For each of 15 crystals of space group P3m1, the product of resistivity and mean free path, transverse speed of sound, c-axis Drude plasma energy and minimum optical phonon frequency were calculated with r2SCAN in the unnamed plane-wave code and entered in the table below.

```
crystal,resistivity × mean free path (×10⁻¹⁶ Ω m²),transverse speed of sound (km/s),c-axis Drude plasma energy (eV),min. optical phonon at Γ (cm⁻¹)
Al3CoAg,16.7,3.77,3.6,148
TaNbC,24.0,3.40,3.6,144
Al3NiCu,15.0,4.39,5.0,170
TaVC,23.0,3.40,3.2,173
AlCuAg,9.1,2.27,8.2,79
TaNbN,10.1,3.14,6.9,117
AgRhIr2,6.0,2.47,5.7,64
AgRh2Ru,6.5,2.54,4.2,63
Al3CoRh,9.0,3.67,4.7,187
Pt2RhIr,5.1,2.23,5.2,51
Al3CoCu,15.5,4.38,3.8,187
TaWC,11.1,3.30,6.2,138
Cu2AgRu,7.4,2.28,5.1,60
Cu2RhIr,7.4,2.72,5.4,79
ZrNbSi,12.7,2.64,3.3,167
```

No crystal in the table exceeds Al3NiCu in transverse speed of sound (4.39 km/s), and none falls below Pt2RhIr (2.23 km/s). On the whole, the minimum optical phonon frequency is higher where the transverse speed of sound is higher.

TaWC and ZrNbSi do not fit the pattern. With 3.30 km/s, TaWC has a higher transverse speed of sound than ZrNbSi with 2.64 km/s, yet the minimum optical phonon frequency of TaWC (138 cm⁻¹) is lower than that of ZrNbSi (167 cm⁻¹). A mean transverse speed of sound of 3.94 km/s is found for the 3 crystals that contain cobalt, and of 2.90 km/s for the rest.